Density and maximum zone-centre phonon frequency without LO shift of crystals that contain zinc

The table below holds density and maximum zone-centre phonon frequency without LO shift for 13 crystals that contain zinc. All values were calculated with r2SCAN+rVV10 using the unnamed code.

```
crystal           density (g/cm³)  max. phonon at Γ, no LO shift (cm⁻¹)
ZnHg2SeS2 (P3m1)              6.9                                297.49
MgZnO2 (P3m1)                 4.3                                548.49
ZnS (rock salt)               5.0                                 98.32
ZnCdO2 (P3m1)                 6.3                                557.85
ZnSn3O4 (I4mm)                6.1                                588.27
ZnPb3O4 (P4/mmm)              9.2                                579.96
ZnIn2S4 (P6_3mc)              4.4                                384.79
ZnMoO4 (I4_1/a)               5.7                                867.93
ZnSiGe2O5 (P3m1)              4.6                                770.58
ZnPb3O4 (I4mm)                8.3                                548.65
ZnGe2SnO5 (P3m1)              5.2                                620.31
CdZnS2 (P3m1)                 4.5                                332.15
ZnSnO2 (P4/nmm)               6.2                                559.97
```

No clear relation between maximum zone-centre phonon frequency without LO shift and density in this table. MgZnO2 and ZnPb3O4 (I4mm) match closely in maximum zone-centre phonon frequency without LO shift (548.49 cm⁻¹ vs 548.65 cm⁻¹) while differing in density (4.3 g/cm³ vs 8.3 g/cm³).